### Net spin moments per atom of crystals of three elements

Below are the net spin moments per atom of 13 crystals of three elements. We calculated them with PBE+U, using VASP. The mean atomic mass is not a calculated result. It follows directly from the formula.

| crystal | net moment per atom (μB) | mean atomic mass (u) |
|---|---|---|
| Fe3SO6 (R3) | 0.400 | 29.56 |
| KV2O5 (Pmmn) | 0.125 | 27.62 |
| Cr2Si2O7 (C2/m) | 0.000 | 24.74 |
| BaMn3O4 (R-3c) | 0.000 | 45.77 |
| CaGd2Se4 (Pnma) | 0.000 | 95.78 |
| MnCu2F4 (P4_122) | 0.000 | 36.86 |
| Mn3TlF7 (Imma) | 0.000 | 45.65 |
| Eu2NiP3 (Pnma) | 2.292 | 75.92 |
| CrAl2F9 (P-3m1) | 0.250 | 23.08 |
| RbGd3F10 (Fm-3m) | 1.500 | 53.37 |
| Mn3NiO7 (R-3) | 0.636 | 30.50 |
| V7FeO12 (Cm) | 0.850 | 30.22 |
| GdAu9Si2 (I4_1/amd) | 0.000 | 165.51 |

Do not look for a pattern between mean atomic mass and net spin moment per atom here. The table shows none.